### Elastic constant C13 and maximum zone-centre phonon frequency without LO shift calculated for crystals that contain aluminium

Listed below are 19 crystals that contain aluminium together with their elastic constant C13 and maximum zone-centre phonon frequency without LO shift. These quantities were computed at the PET-MAD-S 1.6 level, and UPET 0.3.1 was used for all calculations.

| crystal | structure | C13 (GPa) | max. phonon at Γ, no LO shift (cm⁻¹) |
|---|---|---|---|
| AlCuRu2 | Heusler | 184.4 | 321.0 |
| Al2GaN3 | I-4m2 | 148.8 | 783.0 |
| Nb3Al2WC2 | P3m1 | 116.4 | 621.1 |
| Al5In2BN8 | P3m1 | 113.0 | 1156.3 |
| ScAl2In3N6 | P31m | 102.9 | 695.6 |
| Al2Ga5N7 | R-3m | 91.9 | 749.4 |
| Al5Cu | I4/mcm | 67.7 | 383.0 |
| NbAl5 | P6_322 | 67.5 | 360.2 |
| Al12CuAgIr2 | P3m1 | 65.8 | 412.7 |
| Al2Pb | CdI2 type | 42.7 | 292.3 |
| AlBP2 | P3m1 | 41.0 | 697.1 |
| Al7InP8 | R3m | 38.6 | 477.6 |
| Al2In3As2P3 | R3m | 36.6 | 439.1 |
| AlSnS2F | P4/mmm | 36.5 | 510.0 |
| Al7As6P | R3 | 34.1 | 404.2 |
| Al4SbAs2P | P3m1 | 31.8 | 428.1 |
| Al4GaSbAs4 | R3m | 31.5 | 380.4 |
| Sc2AlGaSb4 | P4/mmm | 31.2 | 219.6 |
| LuYAl4C4 | P4/m | 2.5 | 1066.0 |

Of all entries, AlCuRu2 shows the highest elastic constant C13 (184.4 GPa) and LuYAl4C4 the lowest (2.5 GPa). No clear relation between the elastic constant C13 and the maximum zone-centre phonon frequency without LO shift is apparent in this table. For the 4 crystals that contain nitrogen, the elastic constant C13 averages 114.2 GPa, against 55.2 GPa for all other entries. It should be kept in mind that such calculations give no indication of whether every one of these crystals can be synthesized. Some are known only on paper.